### Worked example: maximum shift of a host atom, outward shift of the neighbours and maximum gap near the Fermi level of point defects in crystals that contain indium

For this exercise we take 17 point defects in crystals that contain indium and tabulate their maximum shift of a host atom, outward shift of the neighbours and maximum gap near the Fermi level. Every value was calculated with r2SCAN, using the unnamed plane-wave code.

```
crystal      crystal structure                                                      defect  max. shift of a host atom (Å)  mean outward shift of neighbours (Å)  max. gap near the Fermi level (eV)
Ga2In2Te5S                  Cm  S-on-Te antisite (next to 1 Ga and 2 In), cell of 30 atoms                           0.19                                  -0.1                                0.24
Al2In2Sb3As                 Pm                  Al vacancy (site 1 of 4), cell of 31 atoms                           0.47                                  -0.3                                0.26
AlGaIn5N7                  R3m           Al-on-In antisite (site 3 of 5), cell of 42 atoms                           0.25                                  -0.2                                0.42
Al2In5P5N2                Imm2   P-on-N antisite (next to 2 Al and 2 In), cell of 28 atoms                           0.36                                   0.3                                0.51
GaInSbP                 P222_1                                 P vacancy, cell of 31 atoms                           0.66                                   0.1                                0.66
GaInAsP                   Pmm2                  Ga vacancy (site 2 of 3), cell of 23 atoms                           0.13                                  -0.1                                0.71
Ga2In3As2P3               Imm2                  In vacancy (site 2 of 3), cell of 29 atoms                           0.31                                  -0.3                                0.73
In4AsP3                   P3m1                          P-on-As antisite, cell of 32 atoms                           0.07                                  -0.1                                0.81
GaIn3P4                   Amm2         P vacancy (next to 1 Ga and 3 In), cell of 31 atoms                           0.72                                  -0.1                                0.86
YSc5In2N8                  R3m           Sc-on-In antisite (site 2 of 2), cell of 48 atoms                           0.05                                   0.0                                0.99
GaIn2P3                   P3m1           In-on-Ga antisite (site 2 of 2), cell of 36 atoms                           0.14                                   0.1                                1.04
AlGa2In3N6                  Cm           Ga-on-In antisite (site 2 of 3), cell of 36 atoms                           0.17                                  -0.2                                1.10
AlGa2In2P5                  Cm         P vacancy (next to 2 Ga and 2 In), cell of 29 atoms                           0.48                                  -0.2                                1.20
GaInN2                    P3m1         N vacancy (next to 3 Ga and 1 In), cell of 35 atoms                           0.34                                   0.0                                1.55
InAlN2                   I-42d                         Al-on-In antisite, cell of 32 atoms                           0.20                                  -0.2                                1.95
MgAlInO4                   R3m                                Al vacancy, cell of 27 atoms                           0.36                                   0.2                                2.46
Li2In2SeS3                  C2                                Se vacancy, cell of 47 atoms                           0.56                                  -0.1                                2.52
```

Setting the maximum gap near the Fermi level against the outward shift of the neighbours, we find no consistent pattern in these crystals. At one end of the range of maximum gaps near the Fermi level stands the Se vacancy in Li2In2SeS3, with 2.52 eV. At the other end is the S-on-Te antisite in Ga2In2Te5S, with 0.24 eV.